# Calculated density of states near the Fermi level and formation energy of crystals that contain copper

This table collects calculated density of states near the Fermi level and formation energy for 21 crystals that contain copper, obtained with PBEsol in VASP.

```
crystal                DOS within 0.2 eV of the Fermi level (states/eV per atom)  formation energy (eV/atom)
InNi3Cu3Sn (Pmm2)                                                          0.749                       0.272
InCuGe (half-Heusler)                                                      0.266                       0.228
CuAgRh (P3m1)                                                              0.878                       0.143
In6CuAg (C2/m)                                                             0.369                       0.059
Co5CuSn2 (Pmm2)                                                            1.473                       0.055
Co3Ni4Cu (P2/m)                                                            1.102                       0.042
CaCu2 (I4/mmm)                                                             0.426                       0.033
CuTe (rock salt)                                                           0.493                       0.008
GaCuAg (I4mm)                                                              0.241                      -0.027
VCu2Ge (P4/mmm)                                                            0.533                      -0.100
Al4CuW (I4/mmm)                                                            0.149                      -0.107
Ni3Cu2AuSn2 (Pm)                                                           0.523                      -0.111
AlCu2AgTe4 (I-42m)                                                         0.612                      -0.125
Ni2CuSn (Pmm2)                                                             0.569                      -0.157
Zr3Ga2Cu4 (P-62m)                                                          0.555                      -0.394
TiCuN2 (P6_3/mmc)                                                          0.721                      -0.412
Al3NiCu (P-3m1)                                                            0.187                      -0.424
Ti2ZnCuSi4 (P-4m2)                                                         0.203                      -0.513
LaCuSb2 (P4/nmm)                                                           0.306                      -0.758
InCuO3 (R3m)                                                               0.386                      -1.046
Mg2Cu3O5 (I-4m2)                                                           0.751                      -1.336
```

The density of states near the Fermi level does not follow the formation energy in any clear way here.